The density, lattice parameter c and mean nearest-neighbour distance of crystals of space group C2 that contain boron

The calculations cover 7 crystals of space group C2 that contain boron. They were run with PBE in GPAW 26.7.0. The table collects the resulting density, lattice parameter c and mean nearest-neighbour distance. The mean atomic mass is not a calculated result. It follows directly from the formula.

| crystal | density (g/cm³) | c (Å) | mean atomic mass (u) | mean nearest-neighbour distance (Å) |
|---|---|---|---|---|
| Al3InB2As4P2 | 3.99 | 5.36 | 48 | 2.29 |
| AlIn3B2As4P2 | 4.80 | 5.48 | 63 | 2.33 |
| Hf2Nb4B3C2 | 8.90 | 5.64 | 71 | 2.23 |
| Hf2Nb4B5 | 8.55 | 5.74 | 71 | 2.28 |
| B3BiO6 | 4.55 | 6.68 | 34 | 1.46 |
| Sc2B2S5O | 2.72 | 7.27 | 29 | 1.81 |
| Al2B3As5 | 4.40 | 8.10 | 46 | 2.18 |

- The lattice parameter c is largest for Al2B3As5 (8.10 Å). It is smallest for Al3InB2As4P2 (5.36 Å).
- The lattice parameter c and the mean nearest-neighbour distance tend to move in opposite directions. A larger lattice parameter c mostly comes with a smaller mean nearest-neighbour distance.
- An exception appears with Al2B3As5 and B3BiO6. Of the two, Al2B3As5 has the larger lattice parameter c: 8.10 Å versus 6.68 Å. Its mean nearest-neighbour distance, however, is larger: 2.18 Å versus 1.46 Å.